For 15 crystals of three elements we calculated the density and volume per atom with PBEsol, running VASP, and the results are summarised below. Unlike the other columns, the mean atomic mass comes straight from the formula rather than from the calculations.

| crystal | structure | density (g/cm³) | volume per atom (Å³) | mean atomic mass (u) |
|---|---|---|---|---|
| Pd2BiSb | P-6m2 | 10.66 | 21.2 | 135.90 |
| HfCuSn | P6_3mc | 11.16 | 17.9 | 120.25 |
| GaTl2As3 | I-4m2 | 7.07 | 27.5 | 117.21 |
| MgPb2Se3 | Cmmm | 6.07 | 30.8 | 112.60 |
| LaTlS2 | Pm | 6.58 | 25.7 | 101.85 |
| MgTlBr5 | P4/mmm | 5.49 | 27.1 | 89.74 |
| NaScTe2 | P4/mmm | 5.07 | 26.5 | 80.79 |
| Rh3GaC | Pm-3m | 10.16 | 12.8 | 78.09 |
| LaAgS2 | P4/mmm | 5.67 | 22.8 | 77.72 |
| LaNi2P2 | I4/mmm | 7.10 | 14.9 | 63.65 |
| GaInP2 | Ima2 | 4.51 | 22.7 | 61.62 |
| ZnGeP2 | I-42d | 4.21 | 19.7 | 49.99 |
| Li4ScIn2 | R3m | 3.75 | 19.1 | 43.19 |
| GaAlN2 | Cm | 4.74 | 10.9 | 31.18 |
| GaAl3N4 | Cm | 4.02 | 10.7 | 25.84 |

HfCuSn has the highest density in the table (11.16 g/cm³), and Li4ScIn2 the lowest density (3.75 g/cm³). The density generally follows the mean atomic mass: where one is higher, the other is usually higher.

One exception is MgPb2Se3, whose mean atomic mass of 112.60 u is higher than the 78.09 u of Rh3GaC, whilst its density, 6.07 g/cm³, is lower than 10.16 g/cm³. MgPb2Se3 has heavier atoms than Rh3GaC, but at 30.8 Å³ per atom against 12.8 Å³ they are spread out enough to make it the less dense crystal. Although their mean atomic masses are close, at 78.09 u for Rh3GaC and 77.72 u for LaAgS2, the densities differ clearly: 10.16 g/cm³ against 5.67 g/cm³.